**Maximum shift of a host atom, outward shift of the neighbours, defect formation energy and maximum gap near the Fermi level across point defects in crystals that contain germanium**

Here are 10 point defects in crystals that contain germanium with their maximum shift of a host atom, outward shift of the neighbours, defect formation energy and maximum gap near the Fermi level. These values come from PBE calculations run in the unnamed plane-wave code.

```json
[
  {"crystal": "SiGe", "crystal structure": "zinc blende", "defect": "Si-on-Ge antisite, cell of 54 atoms", "max. shift of a host atom (Å)": 0.038, "mean outward shift of neighbours (Å)": -0.04, "defect formation energy (eV)": -0.1, "max. gap near the Fermi level (eV)": 0.6},
  {"crystal": "SiGe3", "crystal structure": "R-3m", "defect": "Si-on-Ge antisite (site 1 of 3), cell of 72 atoms", "max. shift of a host atom (Å)": 0.049, "mean outward shift of neighbours (Å)": -0.04, "defect formation energy (eV)": 0.1, "max. gap near the Fermi level (eV)": 0.3},
  {"crystal": "Si3GeO8", "crystal structure": "P2/m", "defect": "Ge-on-Si antisite (site 2 of 2), cell of 72 atoms", "max. shift of a host atom (Å)": 0.086, "mean outward shift of neighbours (Å)": 0.08, "defect formation energy (eV)": 3.1, "max. gap near the Fermi level (eV)": 3.5},
  {"crystal": "Ge5SnN8", "crystal structure": "Pm", "defect": "Ge vacancy (site 1 of 5), cell of 27 atoms", "max. shift of a host atom (Å)": 0.151, "mean outward shift of neighbours (Å)": -0.04, "defect formation energy (eV)": 8.5, "max. gap near the Fermi level (eV)": 0.6},
  {"crystal": "Si7Ge4Sn", "crystal structure": "Cm", "defect": "Sn-on-Si antisite (site 7 of 7), cell of 24 atoms", "max. shift of a host atom (Å)": 0.186, "mean outward shift of neighbours (Å)": 0.15, "defect formation energy (eV)": 0.4, "max. gap near the Fermi level (eV)": 0.2},
  {"crystal": "SiGe2Sn3N8", "crystal structure": "Pm", "defect": "Sn-on-Ge antisite (site 2 of 2), cell of 28 atoms", "max. shift of a host atom (Å)": 0.230, "mean outward shift of neighbours (Å)": 0.14, "defect formation energy (eV)": 1.2, "max. gap near the Fermi level (eV)": 0.8},
  {"crystal": "CaGe2O5", "crystal structure": "P-1", "defect": "O vacancy (site 5 of 5), cell of 31 atoms", "max. shift of a host atom (Å)": 0.323, "mean outward shift of neighbours (Å)": -0.09, "defect formation energy (eV)": 3.6, "max. gap near the Fermi level (eV)": 2.2},
  {"crystal": "Mg2SiGeO6", "crystal structure": "R3", "defect": "Ge vacancy, cell of 39 atoms", "max. shift of a host atom (Å)": 0.364, "mean outward shift of neighbours (Å)": 0.20, "defect formation energy (eV)": 10.0, "max. gap near the Fermi level (eV)": 3.6},
  {"crystal": "Si2GeSnO8", "crystal structure": "Cmmm", "defect": "O vacancy (next to 1 O, 2 Si and 1 Sn), cell of 23 atoms", "max. shift of a host atom (Å)": 0.816, "mean outward shift of neighbours (Å)": -0.22, "defect formation energy (eV)": 3.4, "max. gap near the Fermi level (eV)": 2.4},
  {"crystal": "GeSeS", "crystal structure": "–", "defect": "Ge vacancy, sheet, cell of 47 atoms", "max. shift of a host atom (Å)": 1.179, "mean outward shift of neighbours (Å)": -0.03, "defect formation energy (eV)": 1.7, "max. gap near the Fermi level (eV)": 0.4}
]
```

On the whole, defect formation energy and maximum gap near the Fermi level rise together here. Where the defect formation energy is higher, the maximum gap near the Fermi level is usually larger as well. For the Ge vacancy in Ge5SnN8 and the Ge-on-Si antisite in Si3GeO8, the defect formation energy is 8.5 eV and 3.1 eV, and the maximum gap near the Fermi level is 0.6 eV and 3.5 eV. Here the crystal with the higher defect formation energy has the smaller maximum gap near the Fermi level, against the tendency.

If you sort by defect formation energy, the Ge vacancy in Mg2SiGeO6 comes out on top with 10.0 eV and the Si-on-Ge antisite in SiGe at the bottom with -0.1 eV. Among the 4 crystals that contain oxygen, the mean defect formation energy is 5.0 eV. The remaining crystals give 2.0 eV.

All defects here are neutral. Their energies refer to atoms exchanged with the pure elements.